### Crystals of space group P-6m2, with calculated shear modulus, volume per atom, elastic constant C33 and elastic constant C13

Listed here are 7 crystals of space group P-6m2 together with their shear modulus, volume per atom, elastic constant C33 and elastic constant C13. The values were computed with rev-vdW-DF2 in CP2K.

| crystal | shear modulus (GPa) | volume per atom (Å³) | C33 (GPa) | C13 (GPa) |
|---|---|---|---|---|
| TaMoSe4 | 28 | 21.665 | 41.42 | 15 |
| SiSnC2 | 23 | 17.645 | 25.48 | 5 |
| GeSiC2 | 43 | 15.180 | 27.66 | 3 |
| Al2SeS | 20 | 23.487 | 37.09 | 10 |
| ReSeS | 20 | 18.866 | 63.81 | 26 |
| AlInTe2 | 13 | 34.469 | 30.59 | 9 |
| TaWSe2S2 | 33 | 20.134 | 53.78 | 11 |

Of all entries, AlInTe2 has the largest volume per atom (34.469 Å³) and GeSiC2 the smallest (15.180 Å³). A higher shear modulus mostly goes together with a smaller volume per atom in this table. TaMoSe4 and ReSeS do not follow the tendency. The shear modulus is 28 GPa for TaMoSe4 and 20 GPa for ReSeS, so higher for TaMoSe4, while the volume per atom of TaMoSe4 (21.665 Å³) is larger than that of ReSeS (18.866 Å³).